The table lists longitudinal speed of sound and shear modulus for 10 crystals of four elements. All values were calculated with CHGNet 0.3.0 in the chgnet package.

| crystal | longitudinal speed of sound (km/s) | shear modulus (GPa) |
|---|---|---|
| CsRbGeF6 (F-43m) | 2.346 | 5 |
| ZrHfTa2O8 (C222) | 4.475 | 20 |
| LiFeAsO4 (Pnma) | 4.590 | 21 |
| LiTiWO5 (Amm2) | 4.632 | 27 |
| La2NiSnO6 (P2_1/c) | 5.001 | 43 |
| LaHf2CuO6 (P4/mmm) | 5.405 | 43 |
| Li2TiTeO6 (Pmm2) | 6.206 | 45 |
| Hf2TiNbO8 (P-42m) | 5.900 | 49 |
| CsGaRu2O6 (P4/mmm) | 6.137 | 59 |
| HfTi2VO8 (Pmmm) | 7.510 | 74 |

Where the longitudinal speed of sound is higher, the shear modulus is usually higher too. One exception is Li2TiTeO6. Its longitudinal speed of sound of 6.206 km/s exceeds the 5.900 km/s of Hf2TiNbO8. Its shear modulus, 45 GPa, is nevertheless lower than the 49 GPa of Hf2TiNbO8. Calculations of this kind do not show whether all of these crystals can be made. Some of them exist only on paper.